This table gives calculated work function and density of states near the Fermi level for 9 films with (100) faces that contain silicon. The calculations used PBE and were run in CP2K.

```
crystal          crystal structure                     film  work function (eV)  DOS within 0.2 eV of the Fermi level (states/eV per atom)
PdPtSi2(100)                Pmn2_1                    3.6 Å                 4.9                                                      0.637
AlIr3Si2(100)                    –   8 Å, Al at the surface                 4.6                                                      0.613
PdPtSiGe(100)               Pmn2_1                    5.4 Å                 4.5                                                      0.474
TiPtSi2(100)                Pmn2_1                    5.3 Å                 4.5                                                      0.957
Ru4Si2GeSn(100)                  –  10 Å, Sn at the surface                 4.5                                                      0.783
HfCoNiSi2(100)               I-4m2                    7.5 Å                 4.4                                                      0.766
Ta6SiC5(100)                  C2/m                   14.6 Å                 4.1                                                      0.402
CaCu2Si2(100)               I4/mmm                    4.1 Å                 3.9                                                      0.553
Hf4ZnSi(100)                  I422                    9.9 Å                 3.0                                                      0.906
```

The work function is largest for PdPtSi2(100) (4.9 eV) and smallest for Hf4ZnSi(100) (3.0 eV). There is no obvious link between the density of states near the Fermi level and the work function here. In the table, 3 crystals contain platinum. Their mean work function is 4.6 eV, compared with 4.1 eV for the rest.